# Table: volume per atom and density of crystals of three elements

The table lists volume per atom and density for 15 crystals of three elements. All values were calculated with MACE-MPA-0 in MACE.

| crystal | structure | volume per atom (Å³) | density (g/cm³) |
|---|---|---|---|
| SiGeO4 | P-6m2 | 19.2 | 2.4 |
| Si10GeSn | Cm | 21.8 | 3.0 |
| LiAlSe2 | I-42d | 23.7 | 3.4 |
| TiSnS4 | Cmmm | 21.5 | 3.8 |
| Al5CoCu | Cm | 14.3 | 4.3 |
| GaAlN2 | Pmn2_1 | 11.2 | 4.6 |
| AlB3As4 | P-43m | 16.0 | 4.7 |
| CaFe2P2 | I4/mmm | 14.8 | 4.8 |
| TaNbAl6 | C2 | 15.3 | 5.9 |
| SrPdAs | P6_3/mmc | 23.9 | 6.2 |
| Ga3InN4 | R3m | 12.7 | 6.2 |
| ErNi4Au | F-43m | 14.0 | 11.8 |
| Hf2CrN3 | P-3m1 | 10.5 | 11.9 |
| Hf2CN | Pmmn | 12.0 | 13.2 |
| W5Mo2N7 | P-6m2 | 9.9 | 14.5 |

The volume per atom ranges from 9.9 Å³ for W5Mo2N7 to 23.9 Å³ for SrPdAs. Crystals with a higher density mostly have a smaller volume per atom.

Compare SrPdAs with Al5CoCu. SrPdAs has the higher density: 6.2 g/cm³ against 4.3 g/cm³. Its volume per atom is larger, though: 23.9 Å³ against 14.3 Å³. SrPdAs has the larger volume per atom, yet it is the denser of the two. Its atoms are simply heavier, with 89.7 u on average against 36.8 u for Al5CoCu. Since density is mean atomic mass over volume per atom, nothing else is needed to explain it. The same happens with TaNbAl6 and GaAlN2. Here TaNbAl6 has a higher density of 5.9 g/cm³, while GaAlN2 has 4.6 g/cm³. Still, the volume per atom of TaNbAl6 is larger: 15.3 Å³, compared with 11.2 Å³ for GaAlN2. Why is TaNbAl6 denser than GaAlN2? Its atoms take up more room, but they are heavier: 54.5 u on average, against 31.2 u. Density is mean atomic mass divided by volume per atom. The higher mass more than makes up for the larger volume. Group the crystals. 5 of them contain nitrogen, with a mean volume per atom of 11.3 Å³. The others give a mean of 18.4 Å³.